## Worked example with films that contain copper: density of states near the Fermi level and mean nearest-neighbour distance

Here we look at 18 films that contain copper. For each one, the table gives the density of states near the Fermi level and mean nearest-neighbour distance as calculated with LDA using Quantum ESPRESSO.

| crystal | crystal structure | film | DOS within 0.2 eV of the Fermi level (states/eV per atom) | mean nearest-neighbour distance (Å) |
|---|---|---|---|---|
| Cu4Au(10-11) | R-3m | 4.6 Å | 0.30 | 2.415 |
| Cu2Au3(111) | – | 12 Å, Cu at the surface | 0.31 | 2.631 |
| Cu2Au(11-20) | CdI2 type | 4.1 Å | 0.32 | 2.445 |
| MgCuO2(001) | I4_1/amd | 4.5 Å | 0.32 | 1.993 |
| Al2Cu(100) | I4/mcm | 11.9 Å | 0.40 | 2.461 |
| CuSn(10-10) | NiAs type | 14.1 Å | 0.42 | 2.538 |
| Cu3Pt3Si2Sn4(10-10) | – | 11 Å, Si at the surface | 0.45 | 2.525 |
| CuPtSn2(10-10) | – | 11 Å, Sn at the surface | 0.47 | 2.615 |
| Mg3Cu2O5(110) | – | 8 Å, Cu at the surface | 0.48 | 1.866 |
| Cu2IN(100) | I-4m2 | 7.1 Å | 0.49 | 1.982 |
| Cu3Pt3Ge2Sn4(10-10) | – | 11 Å, Ge at the surface | 0.50 | 2.565 |
| TiNiCu(110) | I4mm | 8.7 Å | 0.58 | 2.403 |
| BaSrCuO3(010) | Imm2 | 4.0 Å | 0.70 | 2.064 |
| CuPt(10-11) | R-3m | 9.2 Å | 0.76 | 2.489 |
| Ti4CuSi3(001) | – | 10 Å, Cu at the surface | 0.97 | 2.419 |
| Co4Cu(001) | Immm | 12.2 Å | 1.05 | 2.367 |
| CoNi2CuPt2(001) | – | 12 Å, Co at the surface | 1.33 | 2.475 |
| Ni2CuPt2Ir(001) | – | 12 Å, Ir at the surface | 1.47 | 2.502 |

Next, look at mean nearest-neighbour distance against density of states near the Fermi level. Here the values do not follow any clear pattern. Look at Cu4Au(10-11) next to Ti4CuSi3(001). Both have about the same mean nearest-neighbour distance (2.415 Å against 2.419 Å), but the density of states near the Fermi level is 0.30 states/eV per atom for Cu4Au(10-11) and 0.97 states/eV per atom for Ti4CuSi3(001). Splitting the table into two groups helps. Those that contain nickel, 3 crystals in all, average 1.13 states/eV per atom in density of states near the Fermi level, compared with 0.53 states/eV per atom for the rest. A quick scan shows that the density of states near the Fermi level ranges from 0.30 states/eV per atom for Cu4Au(10-11) up to 1.47 states/eV per atom for Ni2CuPt2Ir(001).